# Point defects in crystals that contain tellurium, calculated defect formation energy and gap between filled and empty levels

For 9 point defects in crystals that contain tellurium, the defect formation energy and gap between filled and empty levels were calculated at the PBE+D3(BJ) level in GPAW. The results are tabulated below.

| crystal | crystal structure | defect | defect formation energy (eV) | gap between filled and empty levels (eV) |
|---|---|---|---|---|
| Mo4Te2Se5S | Pm | Se-on-Te antisite (site 2 of 2), cell of 24 atoms | -0.7 | 0.55 |
| Ga4TeSe3 | P3m1 | Te-on-Se antisite (site 3 of 3), cell of 32 atoms | 0.5 | 0.54 |
| Ga3InTe2Se2 | P3m1 | Ga-on-In antisite, cell of 32 atoms | -0.2 | 0.19 |
| Mo2TeSe3 | P3m1 | Te vacancy, cell of 23 atoms | 2.4 | 0.18 |
| Sb2Te2Se | P1 | Te-on-Se antisite (3-fold site), cell of 30 atoms | 0.2 | 0.12 |
| Mo2TeSe2S | P3m1 | Te interstitial, cell of 25 atoms | 3.5 | 0.00 |
| BiSb3Te4Se2 | R3m | Bi-on-Se antisite (6-fold site), cell of 30 atoms | 1.5 | 0.00 |
| WMoTeS3 | P3m1 | S vacancy (site 5 of 6), cell of 35 atoms | 3.5 | 0.00 |
| GaTe | C2/m | Ga vacancy (site 1 of 3), cell of 35 atoms | 1.7 | 0.00 |

As a rule, where the defect formation energy was higher, the gap between filled and empty levels was smaller. The trend did not hold for the Te vacancy in Mo2TeSe3 compared with the Bi-on-Se antisite in BiSb3Te4Se2. Although the Te vacancy in Mo2TeSe3 had the higher defect formation energy (2.4 eV versus 1.5 eV), its gap between filled and empty levels (0.18 eV) was larger than that of the Bi-on-Se antisite in BiSb3Te4Se2 (0.00 eV). The energies listed were for neutral defects, referenced to the pure elements as the source and sink of atoms.